The density and volume per atom of crystals that contain iodine compared

For this exercise we take 10 crystals that contain iodine and tabulate their density and volume per atom, values that were calculated with optB86b-vdW using VASP 6.6.1. The mean atomic mass in the table is not a result of the calculations but follows directly from the formula.

```
crystal,density (g/cm³),mean atomic mass (u),volume per atom (Å³)
PbI2 (Cmce),6.0,154,42.802
ScBi2S4I (P4/mmm),4.5,90,33.205
ScSb2S4I (P4/mmm),3.6,68,31.475
MgScSe2I (I-4m2),4.0,71,29.380
Hf2Sn2PI (P4mm),9.3,125,22.382
WMoP2I2 (Pmc2_1),7.4,99,22.133
ReWMo2P4I4 (Pm),7.5,99,21.993
ReMoP2I2 (Pmc2_1),7.5,100,21.950
Hf2Ge2PI (P4mm),9.2,110,19.961
Hf2Si2PI (P4mm),8.2,95,19.344
```

- The volume per atom is largest for PbI2, at 42.802 Å³, and smallest for Hf2Si2PI, at 19.344 Å³.
- The volume per atom and the density tend to move in opposite directions: where the volume per atom is larger, the density is usually lower.
- One exception is Hf2Sn2PI compared with ReMoP2I2. Its volume per atom of 22.382 Å³ exceeds the 21.950 Å³ of ReMoP2I2, while its density of 9.3 g/cm³ is higher than the 7.5 g/cm³ of ReMoP2I2.
- The density of Hf2Sn2PI exceeds that of ReMoP2I2 even though Hf2Sn2PI has the larger volume per atom. This is explained by the mean atomic mass, which is 125 u for Hf2Sn2PI and only 100 u for ReMoP2I2. Because density equals mean atomic mass over volume per atom, the heavier atoms of Hf2Sn2PI more than make up for the extra room they occupy.
- A second exception appears when PbI2 is compared with ScSb2S4I. PbI2 has the larger volume per atom (42.802 Å³ against 31.475 Å³), yet its density of 6.0 g/cm³ is higher than the 3.6 g/cm³ found for ScSb2S4I.
- Although PbI2 has the larger volume per atom, it is the denser of the two, and the reason lies in its heavier atoms: their mean mass is 154 u, against 68 u for ScSb2S4I. Since density is mean atomic mass divided by volume per atom, this difference in mass outweighs the difference in volume.
- Among the crystals, 6 contain phosphorus. Their mean volume per atom is 21.294 Å³, against 34.215 Å³ for the others.
- The series Hf2Si2PI 19.344 Å³, Hf2Ge2PI 19.961 Å³, Hf2Sn2PI 22.382 Å³ replaces a single element by the next one down its group, and each step raises the volume per atom.